Listed below are surface energy, work function and density of states near the Fermi level of 14 films with (11-20) faces that contain carbon. Every value was calculated with PBEsol using VASP.

| crystal | crystal structure | film | surface energy (J/m²) | work function (eV) | DOS within 0.2 eV of the Fermi level (states/eV per atom) |
|---|---|---|---|---|---|
| Si3C(11-20) | R3m | 6.6 Å | 1.13 | 4.8 | 0.3 |
| MoSiC2(11-20) | P6_3mc | 6.2 Å | 2.06 | 4.8 | 0.4 |
| LiMoC2(11-20) | R-3m | 9.2 Å | 1.29 | 4.6 | 0.4 |
| Si3GeC2(11-20) | P3m1 | 8.1 Å | 0.94 | 4.6 | 0.2 |
| SnC(11-20) | P3m1 | 7.1 Å | 0.95 | 4.3 | 0.2 |
| TiTaWC3(11-20) | P3m1 | 6.2 Å | 3.36 | 4.3 | 0.4 |
| TaWC(11-20) | P3m1 | 6.1 Å | 3.83 | 4.1 | 0.7 |
| TaNbCN(11-20) | R-3m | 7.8 Å | 3.03 | 4.0 | 0.4 |
| TiNbC2(11-20) | R-3m | 9.3 Å | 3.71 | 3.9 | 0.4 |
| NbSiC2(11-20) | P6_3mc | 8.0 Å | 1.92 | 3.9 | 0.4 |
| NbVC2(11-20) | P-6m2 | 8.8 Å | 2.65 | 3.7 | 0.6 |
| ZrNbC2(11-20) | R-3m | 4.8 Å | 3.54 | 3.7 | 0.5 |
| Zr2Hf2CN3(11-20) | R3m | 4.8 Å | 3.29 | 3.4 | 0.5 |
| HfTiC(11-20) | R3m | 6.3 Å | 3.02 | 3.2 | 1.0 |

The 4 crystals that contain silicon have a mean work function of 4.5 eV, the others one of 3.9 eV. In most cases, the work function is smaller where the density of states near the Fermi level is higher. Against the trend, the work function of MoSiC2(11-20) (4.8 eV) is larger than that of SnC(11-20) (4.3 eV), even though the density of states near the Fermi level of MoSiC2(11-20) is higher, 0.4 states/eV per atom against 0.2 states/eV per atom. Comparing TaWC(11-20) with TiNbC2(11-20) gives a further exception: the density of states near the Fermi level is higher for TaWC(11-20) (0.7 states/eV per atom) than for TiNbC2(11-20) (0.4 states/eV per atom), but the work function is larger for TaWC(11-20) (4.1 eV) than for TiNbC2(11-20) (3.9 eV).